Minimum direct gap, ionisation energy and electron affinity for films that contain lead

Each row holds one of 7 films that contain lead. The columns give the minimum direct gap, ionisation energy and electron affinity, calculated with WC in GPAW. These calculations start from structures relaxed with r2SCAN.

| crystal | crystal structure | film | minimum direct gap (eV) | ionisation energy (eV) | electron affinity (eV) |
|---|---|---|---|---|---|
| Pb4Te3S(100) | C2/m | 21.8 Å | 0.769 | 5.097 | 4.386 |
| CdPbAsP(010) | Cc | 4.3 Å | 1.090 | 5.156 | 4.273 |
| PbSbS2Br(100) | C2/m | 13.7 Å | 0.966 | 5.140 | 4.173 |
| PbS(001) | rock salt | 14.9 Å | 0.760 | 4.249 | 3.489 |
| Pb2SeS(100) | P4/nmm | 8.6 Å | 1.148 | 4.418 | 3.334 |
| PbSO3(010) | P2_1/m | 8.0 Å | 2.431 | 5.648 | 3.286 |
| CdPb2S3(100) | Immm | 4.0 Å | 2.097 | 4.842 | 2.960 |

A larger minimum direct gap tends to go with a smaller electron affinity. The rule does not hold for every pair. CdPbAsP(010) and PbS(001) go against this tendency. CdPbAsP(010) has the larger minimum direct gap of the two (1.090 eV against 0.760 eV). Yet its electron affinity is larger (4.273 eV against 3.489 eV).